Here we look at 8 crystals that contain tantalum. Their bulk modulus, volume per atom, elastic constant C33 and shear modulus were calculated with PET-OMat-S in UPET 0.3.1 and are given in the table.

```
crystal    structure  bulk modulus (GPa)  volume per atom (Å³)  C33 (GPa)  shear modulus (GPa)
TaCo7         P4/mmm               190.1                 11.53     252.30                  100
TiTaCo2       P4/mmm               189.9                 13.54     283.82                   61
Ta4AlInC2      P-6m2               178.1                 15.17     298.87                  107
TaCuRhRu        P4mm               215.8                 14.50     344.10                   79
TaSi2         P6_422               180.1                 14.70     411.18                  129
TaP          WC type               197.4                 15.94     439.27                  127
Ta2Ir         I4/mcm               234.1                 17.65     440.04                   70
Ta3NbC4       P4/mmm               308.9                 11.28     639.13                  175
```

Ta3NbC4 has the highest elastic constant C33 here, 639.13 GPa, while TaCo7 has the lowest elastic constant C33, 252.30 GPa. The bulk modulus and the elastic constant C33 mostly rise together here. Not every pair fits. TaCo7 has a bulk modulus of 190.1 GPa and Ta4AlInC2 one of 178.1 GPa, so the bulk modulus of TaCo7 is higher, but the elastic constant C33 of TaCo7 is lower: 252.30 GPa, compared with 298.87 GPa for Ta4AlInC2.